The 17 films with (11-20) faces that contain tellurium in the table below were calculated with PBE in VASP 6.6.1, and for each we give the surface energy, ionisation energy, electron affinity and band gap.

```
crystal              crystal structure    film  surface energy (J/m²)  ionisation energy (eV)  electron affinity (eV)  band gap (eV)
NaAuTe(11-20)                 P6_3/mmc   4.7 Å                    0.2                   3.562                    3.04           0.52
Al2TeC(11-20)                      R3m  11.0 Å                    0.3                   4.579                    3.96           0.62
Sn2TeS(11-20)                     R-3m   8.5 Å                    0.1                   4.628                    3.74           0.89
Pb5TeS4(11-20)                    R-3m   8.6 Å                    0.2                   4.677                    3.37           1.31
MnZnTeO(11-20)                    P3m1   7.8 Å                   -0.2                   4.792                    4.01           0.78
InCuTe2(11-20)                    P3m1   4.4 Å                    0.2                   4.911                    3.76           1.15
CdPbTe2(11-20)                    R-3m   4.5 Å                    0.1                   4.945                    3.88           1.07
GaAuTe2(11-20)                     R3m   9.1 Å                    0.1                   5.061                    4.33           0.73
AgSbTeSe(11-20)                   P3m1   8.5 Å                    0.2                   5.062                    4.20           0.86
ZnCd3HgTe5(11-20)                  R3m   9.2 Å                    0.2                   5.238                    4.03           1.20
Zn2Hg3Te3Se2(11-20)                R3m   4.5 Å                    0.1                   5.361                    3.83           1.53
ZnTe(11-20)                   wurtzite   8.7 Å                    0.2                   5.394                    3.41           1.99
Cd2TeSe(11-20)                     R3m   6.8 Å                    0.2                   5.456                    4.05           1.40
BeCdTeSe(11-20)                   P3m1  12.5 Å                    0.2                   5.468                    3.91           1.56
MgCdTe2(11-20)                     R3m   7.0 Å                    0.3                   5.490                    3.64           1.84
Zn2TeS(11-20)                      R3m   8.2 Å                    0.2                   5.502                    3.69           1.81
ZnHgTeS(11-20)                    P3m1   8.6 Å                    0.1                   5.559                    4.42           1.14
```

Looking at the band gap, the largest value belongs to ZnTe(11-20) (1.99 eV) and the smallest to NaAuTe(11-20) (0.52 eV). As a rule, though not a strict one, the band gap increases along with the ionisation energy. The trend does not hold for AgSbTeSe(11-20) and Pb5TeS4(11-20). Although the ionisation energy of AgSbTeSe(11-20) is higher (5.062 eV versus 4.677 eV), its band gap (0.86 eV) is smaller than that of Pb5TeS4(11-20) (1.31 eV). For Zn2TeS(11-20) and ZnHgTeS(11-20) the ionisation energy is nearly the same, 5.502 eV and 5.559 eV, whereas the band gap differs clearly: 1.81 eV for Zn2TeS(11-20) and 1.14 eV for ZnHgTeS(11-20).